Using GPAW at the LDA level, we obtain the longitudinal speed of sound, formation energy and shear modulus for 8 crystals that contain lead. The table below summarizes them.

```
crystal,structure,longitudinal speed of sound (km/s),formation energy (eV/atom),shear modulus (GPa)
YCdPb,half-Heusler,2.866,-0.24,8.92
SnPb3,Cu3Au type,2.564,0.01,12.91
LaPd2Pb,P4/mmm,3.420,-0.55,20.27
BaW2PbO8,I-4,3.790,-2.59,25.33
LaPdPb2,P4/mmm,3.225,-0.45,27.74
PbS,rock salt,3.743,-0.62,34.93
Mg3PbS4,Pm-3m,5.566,-1.21,45.31
Ba2ZrPbO6,P4/mmm,5.992,-2.87,87.74
```

Crystals with a higher longitudinal speed of sound mostly have a lower formation energy. Mg3PbS4 and BaW2PbO8 depart from the trend. With a longitudinal speed of sound of 5.566 km/s, Mg3PbS4 exceeds BaW2PbO8 (3.790 km/s), yet the formation energy of Mg3PbS4, −1.21 eV/atom, is higher than that of BaW2PbO8, −2.59 eV/atom. BaW2PbO8 and PbS have nearly the same longitudinal speed of sound, 3.790 km/s and 3.743 km/s, yet their formation energy differs clearly: −2.59 eV/atom against −0.62 eV/atom. For the formation energy, SnPb3 marks the upper end of the table at 0.01 eV/atom, and Ba2ZrPbO6 marks the lower end at −2.87 eV/atom.